### The distance to the site's neighbours and change in volume per atom of point defects in crystals that contain oxygen

The table lists the distance to the site's neighbours and change in volume per atom of 8 point defects in crystals that contain oxygen. All values were calculated with BEEF-vdW in VASP.

| crystal | crystal structure | defect | mean distance to neighbours (Å) | change in volume (%) |
|---|---|---|---|---|
| WO3 | P4/ncc | Rh-doped, cell of 32 atoms | 1.9058 | -0.99 |
| LiTaO3 | R3c | 25% Ga | 2.0072 | -0.31 |
| MgO | rock salt | Ti-doped, cell of 54 atoms | 2.1886 | 0.69 |
| SrTiO3 | I4/mcm | Ag-doped, cell of 40 atoms | 2.0882 | 1.49 |
| IrO2 | rutile | 25% Se | 2.0521 | 2.11 |
| MgAl2O4 | Cmcm | S-doped, cell of 70 atoms | 2.2152 | 2.47 |
| LaGaO3 | R-3c | Pb-doped, cell of 40 atoms | 2.2763 | 4.73 |
| InO | I4/mmm | 25% Pb | 2.3537 | 10.22 |

- The range of the distance to the site's neighbours runs from 1.9058 Å for Rh-doped WO3 to 2.3537 Å for InO with 25% Pb.
- A larger distance to the site's neighbours usually means a larger change in volume per atom in this table. The link is a tendency, not an exact one.
- Compare Ti-doped MgO with IrO2 with 25% Se. The distance to the site's neighbours of Ti-doped MgO is larger, 2.1886 Å against 2.0521 Å. But the change in volume per atom of Ti-doped MgO is smaller, 0.69 % against 2.11 %.